Below are the transverse speed of sound, Poisson's ratio, shear modulus and maximum zone-centre phonon frequency without LO shift of 8 crystals that contain bismuth, each calculated with PET-MAD-S 1.6 using UPET 0.3.1.

| crystal | transverse speed of sound (km/s) | Poisson's ratio | shear modulus (GPa) | max. phonon at Γ, no LO shift (cm⁻¹) |
|---|---|---|---|---|
| Li3BiO4 (Pmn2_1) | 2.466 | 0.2969 | 31.1 | 643.57 |
| AlGaBiSb (Pmm2) | 2.108 | 0.2672 | 25.7 | 311.52 |
| AlWBi (I4mm) | 2.549 | 0.2252 | 80.8 | 305.97 |
| TaNb3Bi2As2 (Cm) | 2.716 | 0.2549 | 78.3 | 265.86 |
| Ag3Bi2PSe6 (P-3m1) | 1.707 | 0.3423 | 21.6 | 251.85 |
| Nb6BiSb (Pm-3) | 2.888 | 0.2676 | 81.5 | 223.79 |
| Zr4GeBi7 (Pm) | 1.991 | 0.2736 | 40.4 | 191.07 |
| CuAu3Bi4 (P2/m) | 1.226 | 0.3885 | 18.9 | 152.04 |

I find the highest transverse speed of sound for Nb6BiSb (2.888 km/s) and the lowest for CuAu3Bi4 (1.226 km/s). The transverse speed of sound and the shear modulus tend to rise together in this table. I note an exception in Li3BiO4 and Zr4GeBi7. The transverse speed of sound is 2.466 km/s for Li3BiO4 and 1.991 km/s for Zr4GeBi7, and the shear modulus is 31.1 GPa and 40.4 GPa, so the shear modulus of Li3BiO4 is lower.